This memo covers 15 point defects in crystals that contain cadmium. For each, gap between filled and empty levels and defect formation energy were calculated with LDA, using CP2K.

| crystal | crystal structure | defect | gap between filled and empty levels (eV) | defect formation energy (eV) |
|---|---|---|---|---|
| Cd6SnO8 | Fm-3m | Sn interstitial, cell of 31 atoms | 0.00 | 1.16 |
| Mg5ZnCdSe7 | Imm2 | Mg vacancy (site 3 of 5), cell of 27 atoms | 0.00 | 4.15 |
| Cs2CdPbF6 | Fm-3m | Cs vacancy, cell of 39 atoms | 0.00 | 4.65 |
| Cd3HgTe2Se2 | P3m1 | Cd vacancy (site 3 of 3), cell of 31 atoms | 0.00 | 2.29 |
| Cd3Hg3Te4Se2 | Cm | Te vacancy (next to 3 Cd and 1 Hg), cell of 23 atoms | 0.20 | 2.01 |
| CdPb3Te2Se2 | R-3m | Se-on-Pb antisite (next to 6 Se), cell of 32 atoms | 0.22 | 1.98 |
| Zn3Cd3SeS5 | P3m1 | Zn-on-Cd antisite (site 3 of 3), cell of 36 atoms | 0.46 | -0.62 |
| Cd2TeSe | P-4m2 | Se interstitial, +2% biaxial strain in the (001) plane, cell of 33 atoms | 0.52 | 0.80 |
| CdPbSeS | R3m | S-on-Se antisite, cell of 28 atoms | 0.54 | -0.27 |
| CdTe | zinc blende | Te-on-Cd antisite, cell of 32 atoms | 0.55 | 3.01 |
| Cd4SeS3 | P3m1 | Se-on-S antisite (site 2 of 3), cell of 32 atoms | 0.62 | 0.30 |
| VCd2AsO7 | Cm | O vacancy (site 3 of 5), cell of 32 atoms | 0.83 | 4.39 |
| CdHgSeS | R3m | Se vacancy, cell of 27 atoms | 0.98 | 1.45 |
| Mg4ZnCdO6 | P2/m | O vacancy (site 2 of 4), cell of 23 atoms | 1.79 | 4.55 |
| Cd2I3Cl | R-3m | Cl-on-I antisite, cell of 24 atoms | 1.83 | -0.42 |

In this table the gap between filled and empty levels and the defect formation energy show no clear relation.